## Minimum direct gap and effective hole mass of crystals that contain oxygen

The table lists the minimum direct gap and effective hole mass of 8 crystals that contain oxygen, calculated with LDA in CP2K 2026.2. Before these calculations, the crystal structures were relaxed with r2SCAN.

```json
[
  {"crystal": "La2Ti2O7 (Cmc2_1)", "minimum direct gap (eV)": 2.90, "hole mass (mₑ)": 3.65},
  {"crystal": "ZrTiO4 (Pmmm)", "minimum direct gap (eV)": 1.77, "hole mass (mₑ)": 2.20},
  {"crystal": "Na2La2Ti3O10 (I4/mmm)", "minimum direct gap (eV)": 2.20, "hole mass (mₑ)": 1.58},
  {"crystal": "InBO3 (R-3c)", "minimum direct gap (eV)": 3.14, "hole mass (mₑ)": 1.52},
  {"crystal": "LaAl2BiO6 (P4_2/mcm)", "minimum direct gap (eV)": 2.80, "hole mass (mₑ)": 1.23},
  {"crystal": "ScAlO3 (R3c)", "minimum direct gap (eV)": 4.67, "hole mass (mₑ)": 1.11},
  {"crystal": "TiSnO3 (Amm2)", "minimum direct gap (eV)": 1.92, "hole mass (mₑ)": 0.46},
  {"crystal": "PbTiO3 (Amm2)", "minimum direct gap (eV)": 2.34, "hole mass (mₑ)": 0.45}
]
```

Within this set, minimum direct gap and effective hole mass appear unrelated. The largest minimum direct gap in the table belongs to ScAlO3 (4.67 eV), the smallest to ZrTiO4 (1.77 eV). The 5 crystals that contain titanium have a mean minimum direct gap of 2.23 eV, the others 3.54 eV.